**A table of formation energy, degree of spin polarisation near the Fermi level and Fermi velocity for crystals of space group I4/mmm that contain cobalt**

For 9 crystals of space group I4/mmm that contain cobalt, we calculated the formation energy, degree of spin polarisation near the Fermi level and Fermi velocity using PBEsol as implemented in VASP 6.6.1, and the results are collected here.

```json
[
  {"crystal": "Co2Cu", "formation energy (eV/atom)": 0.816, "degree of spin polarisation (%)": 77.9, "mean Fermi velocity (×10⁵ m/s)": 2.6},
  {"crystal": "CoAg2", "formation energy (eV/atom)": 0.346, "degree of spin polarisation (%)": 74.6, "mean Fermi velocity (×10⁵ m/s)": 2.9},
  {"crystal": "CoCu3", "formation energy (eV/atom)": 0.176, "degree of spin polarisation (%)": 74.3, "mean Fermi velocity (×10⁵ m/s)": 1.9},
  {"crystal": "InCo2Ni", "formation energy (eV/atom)": 0.130, "degree of spin polarisation (%)": 73.2, "mean Fermi velocity (×10⁵ m/s)": 2.2},
  {"crystal": "Co2NiPt", "formation energy (eV/atom)": -0.054, "degree of spin polarisation (%)": 68.5, "mean Fermi velocity (×10⁵ m/s)": 3.0},
  {"crystal": "Fe2CoPd", "formation energy (eV/atom)": 0.052, "degree of spin polarisation (%)": 62.4, "mean Fermi velocity (×10⁵ m/s)": 3.3},
  {"crystal": "AlCo2Pt", "formation energy (eV/atom)": -0.359, "degree of spin polarisation (%)": 58.0, "mean Fermi velocity (×10⁵ m/s)": 2.5},
  {"crystal": "VCo3", "formation energy (eV/atom)": -0.153, "degree of spin polarisation (%)": 21.1, "mean Fermi velocity (×10⁵ m/s)": 2.3},
  {"crystal": "Ti2Co", "formation energy (eV/atom)": -0.311, "degree of spin polarisation (%)": 4.6, "mean Fermi velocity (×10⁵ m/s)": 2.7}
]
```

As a general tendency, the formation energy is higher in crystals whose degree of spin polarisation near the Fermi level is higher. Compare Co2NiPt and Fe2CoPd: the degree of spin polarisation near the Fermi level is higher for Co2NiPt (68.5 % against 62.4 %), while the formation energy of Co2NiPt is lower (−0.054 eV/atom against 0.052 eV/atom). At the two ends of the formation energy range sit Co2Cu, with 0.816 eV/atom, and AlCo2Pt, with −0.359 eV/atom.